# Results for crystals that contain manganese: degree of spin polarisation near the Fermi level and maximum atomic spin moment

We look at 10 crystals that contain manganese in this table. The degree of spin polarisation near the Fermi level and maximum atomic spin moment were calculated with PBE, using SIESTA. Before these calculations, the structures had been relaxed with PBEsol. The mean atomic mass is not a calculated result. It follows from the formula.

| crystal | degree of spin polarisation (%) | max. spin moment of an atom (μB) | mean atomic mass (u) |
|---|---|---|---|
| MnFeNiPt (P4mm) | 41.43 | 3.42 | 91.1 |
| LaMnZn2 (P4/mmm) | 14.06 | 3.42 | 81.2 |
| Mn2Ni5Pt (P4/mmm) | 3.78 | 3.33 | 74.8 |
| MnGe (P2_13) | 17.45 | 2.14 | 63.8 |
| Mn2FeNi5 (Pmmm) | 21.36 | 2.84 | 57.4 |
| MnCoP (P-62m) | 34.52 | 2.73 | 48.3 |
| MnFeP2 (Pmn2_1) | 55.76 | 0.76 | 43.2 |
| Mn4AlGaC2 (P-6m2) | 15.59 | 1.82 | 42.6 |
| VMnB2 (Amm2) | 35.05 | 1.53 | 31.9 |
| MnCrO4 (Cmmm) | 70.24 | 2.40 | 28.5 |

- Among the crystals that contain nickel, 3 in all, the mean maximum atomic spin moment is 3.20 μB. Among the others it is 2.11 μB.
- Compare the mean atomic mass with the maximum atomic spin moment. On the whole, a higher mean atomic mass comes with a larger maximum atomic spin moment.
- Compare MnFeP2 with MnCrO4. The mean atomic mass is 43.2 u for MnFeP2 and 28.5 u for MnCrO4. By the tendency, you would expect the opposite of what we find: the maximum atomic spin moment of MnFeP2 is smaller, 0.76 μB against 2.40 μB.
- MnGe against MnCoP breaks the tendency too. The mean atomic mass is 63.8 u for MnGe and 48.3 u for MnCoP, so MnGe has the higher mean atomic mass. Even so, MnGe has the smaller maximum atomic spin moment, with 2.14 μB against 2.73 μB.